This report covers 10 crystals of space group Pmma. Their density, volume per atom and Young's modulus were obtained from PET-OMat-S calculations carried out with UPET 0.3.1.

| crystal | density (g/cm³) | volume per atom (Å³) | Young's modulus (GPa) |
|---|---|---|---|
| IrW | 20.55 | 15.19 | 424.0 |
| TiCo4W | 10.69 | 12.10 | 294.4 |
| FeNi2Pt | 12.31 | 12.42 | 236.1 |
| Fe3Co | 8.18 | 11.50 | 224.6 |
| MnCo2Ni | 8.76 | 10.97 | 209.5 |
| ZrPtSi2 | 8.55 | 16.63 | 148.8 |
| Fe2CoPd | 9.04 | 12.73 | 145.3 |
| Si4GeSn | 3.63 | 23.18 | 112.2 |
| ZrHfCu2 | 9.55 | 17.26 | 96.1 |
| ThErAu2 | 13.13 | 25.08 | 47.6 |

In the Young's modulus column the two ends are IrW and ThErAu2: IrW has the highest Young's modulus with 424.0 GPa, and ThErAu2 the lowest Young's modulus with 47.6 GPa. The Young's modulus and the volume per atom broadly run against each other here. Where the Young's modulus is higher, the volume per atom is mostly smaller. The tendency does not hold for IrW and MnCo2Ni. The Young's modulus of IrW is higher, 424.0 GPa compared with 209.5 GPa, but its volume per atom, 15.19 Å³, is larger than that of MnCo2Ni, 10.97 Å³.